### Films with (10-10) faces: band gap, ionisation energy and electron affinity

The table lists the band gap, ionisation energy and electron affinity of 9 films with (10-10) faces. All values were calculated with HSE06@PBE in GPAW 26.7.0. All calculations start from structures that PBE had already relaxed.

```
crystal         crystal structure                     film  band gap (eV)  ionisation energy (eV)  electron affinity (eV)
In2AsP(10-10)                   –    8 Å, P at the surface            1.5                    5.64                    4.16
NaInO2(10-10)                R-3m                    5.7 Å            2.1                    7.07                    4.98
SiSn(10-10)              wurtzite          3.7 Å, H-capped            2.1                    5.30                    3.18
AlSb(10-10)              wurtzite                    3.8 Å            2.5                    5.58                    3.11
AlN(10-10)               P6_3/mmc                    8.6 Å            2.9                    5.59                    2.71
CsCdBr3(10-10)           P6_3/mmc                   20.5 Å            4.1                    6.64                    2.58
K2PtF6(10-10)               P-3m1                    5.1 Å            4.6                    7.15                    2.58
LiCl(10-10)                     –  14 Å, Cl at the surface            7.1                    8.53                    1.48
Rb2SnF6(10-10)              P-3m1                   16.1 Å            7.6                    9.27                    1.71
```

Of all crystals listed, Rb2SnF6(10-10) has the highest ionisation energy (9.27 eV). SiSn(10-10) has the lowest ionisation energy (5.30 eV). There is a tendency for ionisation energy and band gap to move in the same direction. Crystals with a higher ionisation energy mostly show a larger band gap. NaInO2(10-10) and AlN(10-10) run against this trend. NaInO2(10-10) has the higher ionisation energy (7.07 eV against 5.59 eV). Yet its band gap is smaller, at 2.1 eV against 2.9 eV. In2AsP(10-10) and AlSb(10-10) form another exception. The ionisation energy of In2AsP(10-10) (5.64 eV) is higher than that of AlSb(10-10) (5.58 eV). The band gap of In2AsP(10-10) (1.5 eV) is, however, smaller than that of AlSb(10-10) (2.5 eV). The ionisation energy of NaInO2(10-10) (7.07 eV) is close to that of K2PtF6(10-10) (7.15 eV). The band gap, however, is 2.1 eV for NaInO2(10-10) and 4.6 eV for K2PtF6(10-10).